The table below lists the mean nearest-neighbour distance and surface energy of 16 films with (010) faces that contain nitrogen, as calculated with SevenNet-l3i5 in SevenNet 0.13.0.

| crystal | crystal structure | film | mean nearest-neighbour distance (Å) | surface energy (J/m²) |
|---|---|---|---|---|
| ZrTiN2(010) | C2/m | 9.3 Å | 2.1068 | 2.14 |
| Ti2CN(010) | C2/m | 4.5 Å | 2.0459 | 3.10 |
| Ge2SnN4(010) | P2_1/m | 6.4 Å | 1.8425 | 1.59 |
| YCN(010) | C2/m | 9.3 Å | 1.6767 | 1.02 |
| ZrTiN(010) | Cmmm | 3.8 Å | 2.1194 | 1.75 |
| Na2LiN3O6(010) | Imm2 | 5.1 Å | 1.5336 | 0.23 |
| GaInN2(010) | Cm | 5.1 Å | 1.9616 | 1.28 |
| GeSn2N4(010) | P2_1/m | 8.3 Å | 1.9278 | 1.44 |
| Sc4AlGaN6(010) | C2/m | 13.8 Å | 2.1145 | 2.14 |
| Zr2HfCN2(010) | Imm2 | 6.9 Å | 2.2619 | 1.47 |
| HfTiN(010) | Cmmm | 11.2 Å | 2.1352 | 1.63 |
| Sc2BiN3(010) | Immm | 9.6 Å | 2.1840 | 0.38 |
| ScInN2(010) | C2/m | 4.9 Å | 2.1857 | 1.91 |
| AlBN2(010) | Cm | 5.4 Å | 1.5674 | 1.50 |
| SiGeSnN4(010) | P2_1/m | 6.2 Å | 1.7773 | 1.62 |
| Zr4CN(010) | Cmmm | 7.7 Å | 2.2524 | 1.07 |

No clear relation between mean nearest-neighbour distance and surface energy is apparent in this table. A mean surface energy of 2.16 J/m² is obtained for the 4 crystals that contain titanium, against 1.30 J/m² for all others. The highest surface energy in the table belongs to Ti2CN(010) (3.10 J/m²). The lowest belongs to Na2LiN3O6(010) (0.23 J/m²).